Results for crystals of space group P-6m2: minimum direct gaps

For 7 crystals of space group P-6m2 I calculated the minimum direct gaps with HSE06@PBE, using GPAW, and the following table sets out the results. These values rest on structures that had already been relaxed, using PBEsol rather than the present method. I have included the mean atomic mass, but it was not calculated in the same sense as the other columns. It comes from the formula alone.

<table>
<tr><th>crystal</th><th>minimum direct gap (eV)</th><th>mean atomic mass (u)</th></tr>
<tr><td>CsSr2AsI2</td><td>1.27</td><td>106.1</td></tr>
<tr><td>RbSr2AsI2</td><td>1.52</td><td>98.2</td></tr>
<tr><td>NaSr2AsI2</td><td>1.56</td><td>87.8</td></tr>
<tr><td>KSr2AsI2</td><td>1.69</td><td>90.5</td></tr>
<tr><td>Cs3BrCl2</td><td>5.70</td><td>91.6</td></tr>
<tr><td>SiGeO4</td><td>5.82</td><td>27.5</td></tr>
<tr><td>KCaCO3F</td><td>6.23</td><td>22.6</td></tr>
</table>

I find the largest minimum direct gap for KCaCO3F, at 6.23 eV, and the smallest for CsSr2AsI2, at 1.27 eV. If I compare two crystals from the table, the one with the higher mean atomic mass more often than not has the smaller minimum direct gap. Not every pair fits. For Cs3BrCl2 and NaSr2AsI2 the mean atomic mass is 91.6 u and 87.8 u, the minimum direct gap 5.70 eV and 1.56 eV, so Cs3BrCl2 has the larger minimum direct gap in spite of its higher mean atomic mass. If I average the minimum direct gap over the 4 crystals that contain iodine, I get 1.51 eV. For the rest the mean is 5.92 eV. Down the group, the minimum direct gap does not change in one direction throughout: NaSr2AsI2 1.56 eV, KSr2AsI2 1.69 eV, RbSr2AsI2 1.52 eV, CsSr2AsI2 1.27 eV.